**Calculated band gap and ionisation energy for films with (110) faces**

Listed here are 6 films with (110) faces together with their band gap and ionisation energy, each obtained from a PBE+D4 calculation in VASP 6.6.1. Structural relaxation was done separately, with PBE, prior to the calculations reported here.

| crystal | crystal structure | film | band gap (eV) | ionisation energy (eV) |
|---|---|---|---|---|
| AlAs(110) | zinc blende | 4.1 Å | 1.93 | 5.63 |
| KCl(110) | CsCl type | 16.3 Å | 4.25 | 5.56 |
| BaSe(110) | rock salt | 18.9 Å | 1.67 | 3.90 |
| BaSrO2(110) | P4/mmm | 5.4 Å | 1.62 | 2.84 |
| GaAs(110) | zinc blende | 16.3 Å | 0.67 | 4.88 |
| KI(110) | CsCl type | 12.3 Å | 3.04 | 5.04 |

The band gap and the ionisation energy move largely in step, and a higher ionisation energy is found mostly among the crystals whose band gap is larger. Not every pair follows it, however. For KCl(110) the band gap is 4.25 eV and for AlAs(110) it is 1.93 eV, so KCl(110) has the larger band gap, but its ionisation energy of 5.56 eV is lower than the 5.63 eV found for AlAs(110).